### Results for crystals of space group R32: band gaps

The table below lists the band gaps of 12 crystals of space group R32, which we calculate with PW91 in FLEUR MaX-R8.1. The crystal structures come from an earlier relaxation with PBEsol. The mean atomic mass in the table is not a result of the calculations but follows from the formula. Calculations of this kind do not show whether all of these crystals can be made, and some of them exist only on paper.

| crystal | mean atomic mass (u) | band gap (eV) |
|---|---|---|
| GaAu5 | 176 | 0.00 |
| Zr3Ta2Al | 110 | 0.00 |
| Zr3Hf2Al | 110 | 0.00 |
| W2MoN3 | 84 | 0.00 |
| LiTa2AgO6 | 57 | 2.02 |
| ScIn3O6 | 49 | 2.26 |
| ZnSnO3 | 46 | 1.21 |
| LaLuAl2O6 | 46 | 4.94 |
| LaYAl2O6 | 38 | 4.59 |
| LaScAl2O6 | 33 | 3.77 |
| ScGaO3 | 33 | 3.94 |
| YAl2GaO6 | 31 | 2.78 |

Crystals with a larger band gap tend to have a lower mean atomic mass, though the relation is not strict. The tendency does not hold for LaLuAl2O6 and YAl2GaO6. With 4.94 eV against 2.78 eV, LaLuAl2O6 has the larger band gap, yet its mean atomic mass is higher: 46 u against 31 u. The mean band gap is 3.19 eV among the 8 crystals that contain oxygen and 0.00 eV among the others.